## Net spin moments per atom of crystals of three elements: calculated values

This table holds calculated net spin moments per atom for 14 crystals of three elements. The calculations used r2SCAN and were run in the unnamed code. The geometries come from a prior relaxation carried out with PBE. The mean atomic mass in the table is not a result of the calculations. It follows from the formula of each crystal.

```
crystal    structure  mean atomic mass (u)  net moment per atom (μB)
Mn2BiBr        P-6m2                 99.69                     0.000
Mn3SnP          R-3m                 62.90                     0.000
MnHO2           Pnma                 21.99                     0.000
BaMnSb2       I4/mmm                108.95                     0.000
Zr11VO24        Pmm2                 39.96                     0.028
TiVO4         Pmn2_1                 27.13                     0.167
TaVO4         Cmc2_1                 49.31                     0.333
InCo2Sb         P2_1                 88.61                     0.578
Co3Cu2Pt3        R3m                111.14                     0.802
Zr5Mn5Si6       P31m                 56.21                     0.828
CoRuO3           R3c                 41.60                     1.000
Co4NiCu3          P2                 60.63                     1.016
Co2Ir2C       P4/mmm                102.86                     1.037
MnFeAs         P-62m                 61.90                     1.596
```

The net spin moment per atom does not follow the mean atomic mass in any clear way here. For Mn3SnP the net spin moment per atom is 0.000 μB and for MnFeAs it is 1.596 μB, a clear difference, even though their mean atomic mass values, 62.90 u and 61.90 u, are nearly the same. The 5 crystals that contain cobalt have a mean net spin moment per atom of 0.887 μB, the others a mean of 0.328 μB.